### Crystals that contain cadmium: band gap and effective hole mass

The band gap and effective hole mass of 11 crystals that contain cadmium were calculated with AM05, using VASP, and are given in the table. All structures had been relaxed with PBE before these calculations. Mean atomic mass is taken from the formula alone.

<table>
<tr><th>crystal</th><th>band gap (eV)</th><th>mean atomic mass (u)</th><th>hole mass (mₑ)</th></tr>
<tr><td>ZnCdGeSnO6 (R3)</td><td>1.51</td><td>46.51</td><td>3.237</td></tr>
<tr><td>ZnCdSn2O6 (R3)</td><td>1.10</td><td>51.12</td><td>2.537</td></tr>
<tr><td>ZnCdGe2O6 (R3)</td><td>1.82</td><td>41.90</td><td>2.216</td></tr>
<tr><td>Mg3ZnCd2O6 (C2/m)</td><td>1.37</td><td>38.26</td><td>1.473</td></tr>
<tr><td>LaTlCdMoO6 (F-43m)</td><td>1.89</td><td>64.76</td><td>1.238</td></tr>
<tr><td>MgZn3Cd2O6 (C2)</td><td>0.56</td><td>45.10</td><td>0.410</td></tr>
<tr><td>Cd6SeS5 (P3m1)</td><td>0.70</td><td>76.14</td><td>0.356</td></tr>
<tr><td>Rb2CdSnI6 (P4/m)</td><td>0.94</td><td>116.35</td><td>0.321</td></tr>
<tr><td>CsRbCdSnI6 (P2/m)</td><td>0.82</td><td>121.09</td><td>0.321</td></tr>
<tr><td>CsRbCdSnI6 (Pm)</td><td>0.83</td><td>121.09</td><td>0.311</td></tr>
<tr><td>Cs2CdSnI6 (P4/m)</td><td>0.69</td><td>125.83</td><td>0.311</td></tr>
</table>

Mean effective hole mass: 1.852 mₑ for the 6 crystals that contain oxygen, 0.324 mₑ for the others. Mean atomic mass tends to be lower where effective hole mass is larger. ZnCdGeSnO6 and Mg3ZnCd2O6 go against this: ZnCdGeSnO6 has the larger effective hole mass (3.237 mₑ against 1.473 mₑ) but the higher mean atomic mass (46.51 u against 38.26 u). Whether each crystal can be made is not shown by calculations of this kind, and some are known only on paper.